Table of ionisation energy and band gap for films with (110) faces that contain nitrogen

Listed are 16 films with (110) faces that contain nitrogen with their ionisation energy and band gap, all calculated with r2SCAN as implemented in VASP.

| crystal | crystal structure | film | ionisation energy (eV) | band gap (eV) |
|---|---|---|---|---|
| Si2N2O(110) | Cmc2_1 | 18.9 Å | 6.935 | 4.34 |
| Ge2N2O(110) | Cmc2_1 | 4.9 Å | 6.838 | 2.39 |
| BN(110) | zinc blende | 7.6 Å | 6.809 | 3.05 |
| NaNO2(110) | Imm2 | 8.9 Å | 6.005 | 2.86 |
| GaN(110) | zinc blende | 9.5 Å | 5.946 | 1.95 |
| LiGe2N3(110) | Cmc2_1 | 9.6 Å | 5.873 | 2.86 |
| CuPN2(110) | I-42d | 9.3 Å | 5.615 | 1.72 |
| TaNO(110) | P2_1/c | 7.0 Å | 5.588 | 2.13 |
| AlN(110) | zinc blende | 4.7 Å | 5.319 | 2.08 |
| InN(110) | zinc blende | 16.1 Å | 5.285 | 0.39 |
| CuSi2N3(110) | Cmc2_1 | 9.5 Å | 4.591 | 2.35 |
| ScInN2(110) | P4/mmm | 4.6 Å | 3.862 | 0.25 |
| ScAlN2(110) | P4/mmm | 19.3 Å | 3.737 | 1.42 |
| NbN(110) | I4_1md | 5.1 Å | 2.964 | 0.26 |
| YN(110) | rock salt | 6.9 Å | 2.936 | 1.25 |
| Ca2AuN(110) | Cmcm | 6.8 Å | 2.534 | 0.27 |

- A larger band gap generally goes with a higher ionisation energy across these crystals.
- CuSi2N3(110) and CuPN2(110) go against this tendency: CuSi2N3(110) has the larger band gap (2.35 eV against 1.72 eV), yet its ionisation energy is lower (4.591 eV against 5.615 eV).
- Among these crystals, the largest band gap belongs to Si2N2O(110) and the smallest band gap to ScInN2(110).
- Ge2N2O(110) and CuSi2N3(110) nearly match in band gap, at 2.39 eV and 2.35 eV, while their ionisation energies of 6.838 eV and 4.591 eV are well apart.